The following table reports the volume per atom and formation energy of 15 crystals that contain magnesium. All values were computed at the SevenNet-0 level with SevenNet 0.13.0.

| crystal | volume per atom (Å³) | formation energy (eV/atom) |
|---|---|---|
| Mg2ScNbO6 (P4/mmm) | 12.822 | -2.381 |
| Mg4CuO5 (I4/mmm) | 9.623 | -2.265 |
| MgGeO3 (C2/m) | 11.287 | -2.178 |
| CaMg2ZnCd2O6 (Cm) | 14.682 | -1.924 |
| MgIn2O4 (spinel) | 13.302 | -1.907 |
| KMg4AsO3 (P-6m2) | 19.287 | -1.688 |
| MgCd5O6 (P31m) | 16.150 | -1.300 |
| Mg7HgTe2S6 (P3m1) | 26.171 | -1.085 |
| Mg2Sn2PbS5 (I4/mmm) | 22.944 | -0.778 |
| MgSnPbSe3 (P3m1) | 26.277 | -0.716 |
| Mg2ZnCdTe4 (P3m1) | 33.714 | -0.689 |
| Mg2GaPt (F-43m) | 16.416 | -0.540 |
| MgAu3 (Cu3Au type) | 17.833 | -0.404 |
| Mg5CdSb4 (P-42m) | 29.667 | -0.231 |
| MgSn3 (Cu3Au type) | 26.312 | -0.039 |

- Among the crystals considered, Mg2ZnCdTe4 has the largest volume per atom (33.714 Å³) and Mg4CuO5 the smallest (9.623 Å³).
- In general, a higher formation energy is accompanied by a larger volume per atom.
- One departure from the trend involves Mg2GaPt and Mg7HgTe2S6: Mg2GaPt has the higher formation energy of the two (-0.540 eV/atom versus -1.085 eV/atom) but the smaller volume per atom (16.416 Å³ versus 26.171 Å³).
- Another departure concerns MgAu3, whose formation energy of -0.404 eV/atom exceeds the -0.716 eV/atom of MgSnPbSe3, while its volume per atom of 17.833 Å³ is smaller than the 26.277 Å³ obtained for MgSnPbSe3.
- For the 7 crystals that contain oxygen, the mean volume per atom amounts to 13.879 Å³. The remaining crystals average 24.917 Å³.